# Calculated outward shift of the neighbours and gap between filled and empty levels for point defects in crystals that contain oxygen

The table lists outward shift of the neighbours and gap between filled and empty levels for 16 point defects in crystals that contain oxygen. All values were calculated at the PBEsol level with VASP.

| crystal | crystal structure | defect | mean outward shift of neighbours (Å) | gap between filled and empty levels (eV) |
|---|---|---|---|---|
| AlGaIn2O6 | Cm | Ga-on-In antisite (4-fold site), cell of 30 atoms | -0.141 | 1.51 |
| Ba2ZnWO6 | Fm-3m | Zn-on-W antisite, cell of 40 atoms | 0.127 | 0.00 |
| MnO | R-3m | O vacancy, cell of 27 atoms | -0.112 | 0.41 |
| HfSiO4 | F-43m | O vacancy, cell of 23 atoms | -0.307 | 3.71 |
| GeSn3O8 | R-3 | Sn vacancy, cell of 23 atoms | 0.120 | 0.00 |
| LiTaGeO5 | C2/c | Ta-on-Ge antisite, cell of 32 atoms | 0.100 | 0.00 |
| Na2TaNbO6 | R-3 | Na-on-Nb antisite, cell of 40 atoms | 0.148 | 0.00 |
| WO3 | P4/mmm | O vacancy (site 2 of 2), +2% biaxial strain in the (001) plane, cell of 31 atoms | 0.127 | 0.00 |
| ZnCdSn2O6 | R3 | Sn-on-Cd antisite, cell of 40 atoms | -0.007 | 0.52 |
| TaVO5 | P4/nmm | V vacancy, cell of 27 atoms | -0.178 | 0.00 |
| HfTiSi2O8 | P3 | O vacancy (site 4 of 4), cell of 35 atoms | -0.286 | 2.59 |
| Pb2TeO5 | C2/c | O vacancy (site 2 of 3), cell of 31 atoms | -0.116 | 2.03 |
| ZrHf3O8 | I-42m | Zr-on-Hf antisite (site 1 of 2), cell of 24 atoms | 0.017 | 4.30 |
| YTaSi2O8 | I-4 | O vacancy (site 2 of 2), cell of 23 atoms | -0.237 | 1.67 |
| CaMgO4 | P2_1/c | Mg vacancy, cell of 23 atoms | 0.172 | 0.00 |
| SiGeSn2O8 | I-4 | Sn vacancy (8-fold site), cell of 23 atoms | 0.110 | 0.00 |

Outward shift of the neighbours: maximum 0.172 Å for the Mg vacancy in CaMgO4, minimum -0.307 Å for the O vacancy in HfSiO4. Outward shift of the neighbours and gap between filled and empty levels tend to move in opposite directions across the table.

The Zr-on-Hf antisite in ZrHf3O8 and the V vacancy in TaVO5 do not follow this tendency. The outward shift of the neighbours of the Zr-on-Hf antisite in ZrHf3O8 is larger (0.017 Å vs. -0.178 Å), yet its gap between filled and empty levels is larger than that of the V vacancy in TaVO5 (4.30 eV vs. 0.00 eV). For the 4 entries that contain silicon, the mean outward shift of the neighbours is -0.180 Å. It is 0.021 Å for all other entries.